Calculated values of volume per atom and density for crystals of two elements

Using the unnamed code with PBE, I obtained the volume per atom and density of 11 crystals of two elements, listed in the table below. Note on the mean atomic mass: it follows from the formula and does not depend on the calculations.

| crystal | structure | volume per atom (Å³) | mean atomic mass (u) | density (g/cm³) |
|---|---|---|---|---|
| CuH3 | P4/mmm | 5.32 | 17 | 5.2 |
| BeH2 | P4_1 | 9.04 | 4 | 0.7 |
| KOs3 | Fm-3m | 16.21 | 152 | 15.6 |
| PtAs | Fd-3m | 16.97 | 135 | 13.2 |
| ScSi2 | CdI2 type | 17.21 | 34 | 3.3 |
| Al3As2 | R-3m | 19.29 | 46 | 4.0 |
| Li2Sn | P-3m1 | 21.97 | 44 | 3.3 |
| SiGe5 | P4/mmm | 25.48 | 65 | 4.2 |
| GaSb2 | P6/mmm | 26.37 | 104 | 6.6 |
| BeTe | P4_2/mbc | 34.73 | 68 | 3.3 |
| LaTe4 | R3m | 51.27 | 130 | 4.2 |

Looking at the densities and mean atomic masses together, a higher density is mostly accompanied by a higher mean atomic mass. For CuH3 and BeTe, the trend is reversed: CuH3 has the higher density of the two (5.2 g/cm³ and 3.3 g/cm³), but the mean atomic mass of CuH3 (17 u) is lower than that of BeTe (68 u). Even with heavier atoms, BeTe is less dense than CuH3. The reason is the volume per atom, which is 34.73 Å³ for BeTe and 5.32 Å³ for CuH3. KOs3 has the highest density in the table, at 15.6 g/cm³, while the lowest density, 0.7 g/cm³, belongs to BeH2.